**Table of change in volume per atom and distance to the site's neighbours for point defects in crystals that contain nitrogen**

What follows are calculated change in volume per atom and distance to the site's neighbours for 10 point defects in crystals that contain nitrogen. I did the calculations in VASP 6.6.1 at the PBEsol level.

```
crystal    crystal structure                      defect  change in volume (%)  mean distance to neighbours (Å)
YSc2N3                  C2/c                     5.56% C                  0.61                           2.3362
Si5GeN8                   Pm                      20% Sb                  6.68                           2.0700
TaMoN2                  P3m1                       25% C                  1.79                           2.2128
NbN                NiAs type   O-doped, cell of 36 atoms                  0.24                           2.2290
AlMo3C2N2              P-3m1                       25% O                  2.14                           2.2016
TaNbN2                  Pmm2   C-doped, cell of 32 atoms                  0.27                           2.2151
YN                 rock salt                    6.25% Zr                 −1.56                           2.3138
TaNbCN                  P3m1                      25% Se                  7.87                           2.4250
TiMo3C2N2              P-3m1                     12.5% O                 −0.29                           2.1810
AlGa4N5                  I-4  Se-doped, cell of 30 atoms                  5.92                           2.3559
```

I looked for a trend between change in volume per atom and distance to the site's neighbours, but the values look scattered.